Collected here are the bulk modulus, Debye temperature and Young's modulus of 11 crystals of two elements, as obtained from PET-OMat-S calculations in UPET.

| crystal | structure | bulk modulus (GPa) | elastic Debye temperature (K) | Young's modulus (GPa) |
|---|---|---|---|---|
| CsBi2 | cubic Laves | 30 | 130 | 35.5 |
| InAs | wurtzite | 47 | 232 | 63.6 |
| V2S5 | C2/c | 63 | 437 | 102.2 |
| Ga4Fe | Im-3m | 88 | 340 | 115.4 |
| ThAs2 | P4/nmm | 90 | 237 | 97.7 |
| PbO2 | Pbcn | 103 | 283 | 104.1 |
| Cu5W | P6_322 | 164 | 296 | 126.8 |
| CoCu | Fd-3m | 169 | 416 | 186.3 |
| Ta7W | P2/m | 195 | 198 | 111.5 |
| Co5Ru3 | P-6m2 | 217 | 485 | 293.7 |
| Co2W | cubic Laves | 232 | 425 | 306.5 |

Where the Young's modulus is higher, the Debye temperature is mostly higher too. Cu5W and V2S5 run against this tendency: the Young's modulus of Cu5W is higher (126.8 GPa against 102.2 GPa), yet its Debye temperature is lower (296 K against 437 K). V2S5 and PbO2 have nearly the same Young's modulus, 102.2 GPa and 104.1 GPa, but clearly different Debye temperature, 437 K and 283 K. A mean Debye temperature of 442 K is found for the 3 crystals that contain cobalt, compared with 269 K for the others. Of all the entries, Co5Ru3 reaches the highest Debye temperature and CsBi2 the lowest Debye temperature, at 485 K and 130 K respectively.